# The density of states near the Fermi level and work function of some films with (100) faces

We calculated the density of states near the Fermi level and work function of 7 films with (100) faces with PBE+SOC. The calculations were run in GPAW 26.7.0. The results are in the table. The structures used here come from an earlier relaxation with PBE.

```
crystal,crystal structure,film,DOS within 0.2 eV of the Fermi level (states/eV per atom),work function (eV)
Al2WMoSi2(100),–,"8 Å, Al at the surface",0.7,3.3
NbSiAs(100),P4/nmm,7.0 Å,0.6,4.4
PtMo(100),Pmma,11.2 Å,1.0,5.0
WMoSi2As2(100),–,"8 Å, As at the surface",0.7,4.7
WMoSi2Ge2(100),–,"8 Å, Ge at the surface",0.6,4.4
WMoSi4(100),–,"8 Å, Si at the surface",0.5,4.5
Nb2GeSe(100),Imm2,5.2 Å,1.1,4.2
```

In the table, the density of states near the Fermi level ranges from 0.5 states/eV per atom for WMoSi4(100) to 1.1 states/eV per atom for Nb2GeSe(100). So Nb2GeSe(100) has the highest density of states near the Fermi level and WMoSi4(100) the lowest density of states near the Fermi level. The work function does not tell us much about the density of states near the Fermi level in this table. There is no clear pattern.